For 10 films with (11-20) faces that contain phosphorus, the table gives the minimum direct gap, ionisation energy and electron affinity as calculated with LAK in VASP. All crystal structures are relaxed beforehand with PBE.

\begin{tabular}{lrrrrr}
\hline
crystal & crystal structure & film & minimum direct gap (eV) & ionisation energy (eV) & electron affinity (eV) \\
\hline
BP(11-20) & wurtzite & 4.8 Å & 1.09 & 6.06 & 5.5 \\
AlInP2(11-20) & R3m & 6.1 Å & 1.04 & 5.73 & 4.7 \\
K4ZnP2(11-20) & R-3m & 11.3 Å & 0.80 & 2.82 & 2.0 \\
AlGaInP3(11-20) & P3m1 & 8.0 Å & 2.12 & 5.86 & 3.9 \\
AlInAsP(11-20) & R3m & 8.2 Å & 2.03 & 5.62 & 3.8 \\
Al4InAs2P3(11-20) & R3m & 8.0 Å & 2.08 & 5.88 & 4.0 \\
Al2AsP(11-20) & P3m1 & 11.9 Å & 2.27 & 5.83 & 3.6 \\
GaAlP2(11-20) & R3m & 5.8 Å & 0.98 & 5.89 & 4.9 \\
Al5AsP4(11-20) & R3m & 7.9 Å & 2.08 & 6.04 & 4.1 \\
Al5SbAs3P(11-20) & R3m & 8.2 Å & 1.70 & 5.38 & 4.0 \\
\hline
\end{tabular}

In most cases, the crystal with the higher ionisation energy also has the larger electron affinity. Al2AsP(11-20) departs from this trend: its ionisation energy is higher than that of Al5SbAs3P(11-20) (5.83 eV against 5.38 eV), yet its electron affinity is smaller (3.6 eV against 4.0 eV). The comparison of Al4InAs2P3(11-20) with AlInP2(11-20) yields another exception. Here Al4InAs2P3(11-20) shows the higher ionisation energy, 5.88 eV against 5.73 eV, and nonetheless its electron affinity is smaller, 4.0 eV against 4.7 eV. BP(11-20) has the largest electron affinity in the table (5.5 eV), and K4ZnP2(11-20) has the smallest electron affinity (2.0 eV).